**Data brief: formation energy and mean nearest-neighbour distance of crystals of space group P-62m**

For 10 crystals of space group P-62m, the formation energy and mean nearest-neighbour distance were calculated with r2SCAN using GPAW. The results are tabulated below. Unlike the other columns, the mean atomic mass came from the formula rather than from the calculations.

```
crystal    mean atomic mass (u)  formation energy (eV/atom)  mean nearest-neighbour distance (Å)
ScHf5                     156.2                      -0.012                               3.1277
GaIn2                      99.8                       0.066                               3.0173
MnFeBi                    106.6                       0.473                               2.7202
MnFeSb                     77.5                       0.154                               2.6264
Hf3Cu4As2                 104.4                      -0.522                               2.5282
Hf3Cu4Ge2                 103.9                      -0.470                               2.5201
V10Si3Sn3                  59.4                      -0.168                               2.4783
MnFeAs                     61.9                      -0.193                               2.4362
MnFeP                      47.3                      -0.514                               2.3355
Ta5VN6                     86.6                      -1.317                               2.0444
```

Where the mean nearest-neighbour distance was larger, the formation energy was usually higher too. An exception appeared between Hf3Cu4As2 and MnFeAs. The mean nearest-neighbour distance was 2.5282 Å for Hf3Cu4As2 and 2.4362 Å for MnFeAs, but the formation energy was -0.522 eV/atom and -0.193 eV/atom, so the formation energy of Hf3Cu4As2 was lower. ScHf5 and MnFeBi formed a further exception. ScHf5 had the larger mean nearest-neighbour distance (3.1277 Å against 2.7202 Å), yet its formation energy was lower (-0.012 eV/atom against 0.473 eV/atom). The mean nearest-neighbour distance was largest for ScHf5, with 3.1277 Å, and smallest for Ta5VN6, with 2.0444 Å.